## Work function and density of states near the Fermi level of films with (110) faces

The work function and density of states near the Fermi level below were calculated for 15 films with (110) faces with PBEsol, using GPAW. The structures were relaxed beforehand with r2SCAN, a different method.

| crystal | crystal structure | film | work function (eV) | DOS within 0.2 eV of the Fermi level (states/eV per atom) |
|---|---|---|---|---|
| Ag8Au(110) | I4/mmm | 12.2 Å | 4.373 | 0.31 |
| HfTiSi2Ge2(110) | F222 | 10.7 Å | 4.077 | 0.47 |
| HfNbC2(110) | P4/mmm | 6.8 Å | 3.500 | 0.26 |
| LiPd2Sn(110) | Heusler | 4.4 Å | 4.114 | 0.44 |
| ScH2(110) | fluorite | 6.7 Å | 2.264 | 0.28 |
| RuO2(110) | rutile | 12.6 Å | 5.561 | 0.66 |
| Hf2TiC3(110) | I4/mmm | 9.1 Å | 4.167 | 0.17 |
| WSnTe4(110) | Imma | 8.4 Å | 4.903 | 0.54 |
| WAs(110) | I4_1md | 5.9 Å | 4.601 | 0.59 |
| TiNbGe4(110) | F222 | 8.6 Å | 4.131 | 0.71 |
| Ta3W2C5(110) | – | 8 Å, W at the surface | 4.805 | 0.57 |
| TiTaSi4(110) | F222 | 8.3 Å | 4.248 | 0.56 |
| TaC(110) | – | 8 Å, Ta at the surface | 4.192 | 0.35 |
| Zr2Ta3C5(110) | – | 8 Å, Zr at the surface | 3.209 | 0.26 |
| Ta(110) | bcc | 13.9 Å | 4.831 | 1.30 |

At 5.561 eV, the work function of RuO2(110) is the largest in the table. At 2.264 eV, that of ScH2(110) is the smallest. Crystals with a larger work function mostly have a higher density of states near the Fermi level as well. One exception is WSnTe4(110) compared with TiNbGe4(110): a larger work function (4.903 eV against 4.131 eV), but a lower density of states near the Fermi level (0.54 states/eV per atom against 0.71 states/eV per atom).